**Films with (11-20) faces: band gap, electron affinity and ionisation energy**

The table below lists the band gap, electron affinity and ionisation energy of 16 films with (11-20) faces. I calculated all values with PBEsol in GPAW 26.7.0.

| crystal | crystal structure | film | band gap (eV) | electron affinity (eV) | ionisation energy (eV) |
|---|---|---|---|---|---|
| SiGe3(11-20) | R3m | 9.9 Å, H-capped | 0.9 | 3.5 | 4.41 |
| Cu2AsBr(11-20) | P3m1 | 7.1 Å | 0.3 | 4.2 | 4.49 |
| Pb2SeS(11-20) | P3m1 | 4.2 Å | 1.3 | 3.6 | 4.80 |
| ZnSiCS(11-20) | – | 8 Å, S at the surface | 0.8 | 4.1 | 4.86 |
| NaBiTe2(11-20) | R3m | 7.9 Å | 1.0 | 4.0 | 4.95 |
| GaAlSb2(11-20) | P3m1 | 6.5 Å | 0.4 | 4.6 | 5.01 |
| Ga3SbAs2(11-20) | P3m1 | 4.1 Å | 1.3 | 3.8 | 5.12 |
| LiCuBrCl(11-20) | P3m1 | 11.6 Å | 2.3 | 3.1 | 5.41 |
| Ca2TeSe(11-20) | R3m | 4.7 Å | 2.6 | 2.9 | 5.44 |
| AlN(11-20) | wurtzite | 4.7 Å | 2.1 | 3.3 | 5.44 |
| Al3As2P(11-20) | P3m1 | 9.9 Å | 0.7 | 4.7 | 5.46 |
| MgZnTe2(11-20) | P3m1 | 8.8 Å | 2.2 | 3.4 | 5.63 |
| MgCdTe2(11-20) | P3m1 | 4.6 Å | 2.6 | 3.2 | 5.81 |
| CdHgS2(11-20) | – | 8 Å, S at the surface | 1.4 | 4.6 | 5.92 |
| Na2TaNbO6(11-20) | R-3 | 8.2 Å | 2.5 | 4.0 | 6.52 |
| CsRbSnF6(11-20) | P3m1 | 6.2 Å | 5.4 | 2.4 | 7.81 |

The largest electron affinity in the table belongs to Al3As2P(11-20) (4.7 eV), the smallest to CsRbSnF6(11-20) (2.4 eV). I see a tendency for electron affinity and band gap to move in opposite directions, with some exceptions.

Among the exceptions I count CdHgS2(11-20) and SiGe3(11-20). Here the crystal with the larger electron affinity, CdHgS2(11-20) (4.6 eV against 3.5 eV), has the larger band gap (1.4 eV against 0.9 eV). Na2TaNbO6(11-20) and AlN(11-20) likewise go against the trend. I get 4.0 eV and 3.3 eV for the electron affinity of Na2TaNbO6(11-20) and AlN(11-20), so Na2TaNbO6(11-20) has the larger electron affinity. Its band gap, however, is larger: 2.5 eV for Na2TaNbO6(11-20) and 2.1 eV for AlN(11-20). If I take only the 3 crystals that contain arsenic, the mean electron affinity is 4.2 eV. Without them it is 3.6 eV.